The table lists the mean nearest-neighbour distance, density and transverse speed of sound of 9 crystals of space group P-1. All values were calculated with PET-OMAD-S in UPET 0.3.1.

| crystal | mean nearest-neighbour distance (Å) | density (g/cm³) | transverse speed of sound (km/s) |
|---|---|---|---|
| Si4GeC | 1.995 | 3.3 | 4.5 |
| V4AgBiO12 | 1.771 | 4.4 | 2.4 |
| MgWH2O5 | 1.544 | 4.5 | 2.4 |
| Sb4Te3Se3 | 2.883 | 6.4 | 1.6 |
| RuAs4 | 2.431 | 7.1 | 3.2 |
| Tl2SnSe3 | 2.734 | 7.2 | 0.9 |
| RuSb4 | 2.622 | 7.8 | 2.4 |
| In2AuSb2 | 2.868 | 9.0 | 1.1 |
| ZrHfPb4 | 3.065 | 12.3 | 1.3 |

The transverse speed of sound tends to be lower in crystals whose density is higher. For RuAs4 and V4AgBiO12 the order is not as expected. RuAs4 has a higher density (7.1 g/cm³ against 4.4 g/cm³) and a higher transverse speed of sound (3.2 km/s against 2.4 km/s). Although RuAs4 and Tl2SnSe3 have similar densities, 7.1 g/cm³ and 7.2 g/cm³, their transverse speeds of sound of 3.2 km/s and 0.9 km/s are clearly different.